# Poisson's ratio, transverse speed of sound, lattice parameter a and maximum zone-centre phonon frequency without LO shift across crystals with the Heusler structure

For 11 crystals with the Heusler structure, the Poisson's ratio, transverse speed of sound, lattice parameter a and maximum zone-centre phonon frequency without LO shift below were calculated with r2SCAN in VASP.

| crystal | Poisson's ratio | transverse speed of sound (km/s) | a (Å) | max. phonon at Γ, no LO shift (cm⁻¹) |
|---|---|---|---|---|
| TiNbRu2 | 0.3475 | 2.955 | 6.23 | 216.64 |
| TiTaRu2 | 0.3453 | 2.703 | 6.23 | 223.16 |
| TiCo2Sn | 0.2741 | 3.281 | 6.06 | 233.99 |
| ZrFe2Sn | 0.2428 | 3.594 | 6.20 | 250.06 |
| MnCo2Ge | 0.2841 | 3.471 | 5.69 | 285.64 |
| NbAlRu2 | 0.2723 | 3.837 | 6.16 | 307.76 |
| AlGaRu2 | 0.2862 | 3.485 | 5.98 | 321.96 |
| TiAlRu2 | 0.3069 | 3.488 | 6.06 | 330.18 |
| AlGaCo2 | 0.2720 | 3.717 | 5.66 | 348.29 |
| TaAlFe2 | 0.2254 | 3.916 | 5.87 | 348.51 |
| VAlFe2 | 0.2228 | 4.840 | 5.66 | 393.79 |

As a rule, a higher transverse speed of sound goes with a higher maximum zone-centre phonon frequency without LO shift in this table. One exception: ZrFe2Sn has a higher transverse speed of sound than AlGaRu2 (3.594 km/s against 3.485 km/s), while its maximum zone-centre phonon frequency without LO shift is lower (250.06 cm⁻¹ against 321.96 cm⁻¹). The tendency also fails for NbAlRu2 and TiAlRu2. Although the transverse speed of sound of NbAlRu2 is higher (3.837 km/s against 3.488 km/s), its maximum zone-centre phonon frequency without LO shift is lower (307.76 cm⁻¹ against 330.18 cm⁻¹ for TiAlRu2).